The minimum direct gap and effective electron mass of crystals that contain lithium

Here we compare 9 crystals that contain lithium by their minimum direct gap and effective electron mass. The values are not measured but calculated, with PBEsol in the unnamed plane-wave code.

<table>
<tr><th>crystal</th><th>minimum direct gap (eV)</th><th>electron mass (mₑ)</th></tr>
<tr><td>LiAuRe2O8 (I-4)</td><td>1.2</td><td>0.720</td></tr>
<tr><td>LiTaCu2Te4 (P-42m)</td><td>1.4</td><td>0.860</td></tr>
<tr><td>BaLiLaTeO6 (F-43m)</td><td>3.3</td><td>1.033</td></tr>
<tr><td>Li2GaInO4 (C2/m)</td><td>3.0</td><td>0.356</td></tr>
<tr><td>Li4AgF5 (I4/mmm)</td><td>2.6</td><td>0.886</td></tr>
<tr><td>Li2La2Si3O10 (I4/mmm)</td><td>3.8</td><td>0.687</td></tr>
<tr><td>Li2WGeO6 (P4/m)</td><td>2.3</td><td>0.380</td></tr>
<tr><td>Li2ScGaO4 (C2/m)</td><td>3.9</td><td>0.472</td></tr>
<tr><td>Li4MgZnSiGeO8 (Pm)</td><td>3.8</td><td>0.444</td></tr>
</table>

In this table, effective electron mass and minimum direct gap show no clear relation to each other. Looking down the column for minimum direct gap, we find the largest value for Li2ScGaO4 (3.9 eV) and the smallest for LiAuRe2O8 (1.2 eV).